## Worked example: Fermi velocity and density of states near the Fermi level of crystals of three elements

The table below lists the calculated Fermi velocity and density of states near the Fermi level of 11 crystals of three elements, obtained with LDA in FLEUR. Before these calculations, all structures were relaxed with a different method, r2SCAN. Keep in mind that the mean atomic mass follows from the formula alone.

\begin{tabular}{lrrrr}
\hline
crystal & structure & mean Fermi velocity (×10⁵ m/s) & DOS within 0.2 eV of the Fermi level (states/eV per atom) & mean atomic mass (u) \\
\hline
CuAu2Sn & Heusler & 8.87 & 0.27 & 144.05 \\
InAlSb2 & C222 & 9.93 & 0.38 & 96.33 \\
AlFeCo2 & Heusler & 4.71 & 0.38 & 50.17 \\
CuPt2W & P4/mmm & 5.81 & 0.45 & 159.39 \\
MgCuO2 & P-6m2 & 2.84 & 0.46 & 29.96 \\
TiVC2 & P-6m2 & 4.17 & 0.49 & 30.71 \\
TaAlNi2 & Heusler & 3.52 & 0.58 & 81.33 \\
Nb2GeC & R-3m & 4.82 & 0.59 & 67.61 \\
ZrAlNi2 & Heusler & 3.42 & 0.80 & 58.90 \\
TiAlFe2 & Heusler & 2.11 & 0.99 & 46.63 \\
ZrNbNi2 & Pm & 1.88 & 1.10 & 75.38 \\
\hline
\end{tabular}

Of all entries, InAlSb2 shows the highest Fermi velocity (9.93 ×10⁵ m/s), while ZrNbNi2 shows the lowest (1.88 ×10⁵ m/s). Density of states near the Fermi level and Fermi velocity tend to move in opposite directions here, a higher density of states near the Fermi level mostly coming with a lower Fermi velocity.

Nb2GeC runs against this trend. Its density of states near the Fermi level is higher than that of MgCuO2 (0.59 states/eV per atom against 0.46 states/eV per atom), yet its Fermi velocity is higher (4.82 ×10⁵ m/s against 2.84 ×10⁵ m/s). The 3 crystals that contain nickel have a mean Fermi velocity of 2.94 ×10⁵ m/s. The others average 5.41 ×10⁵ m/s.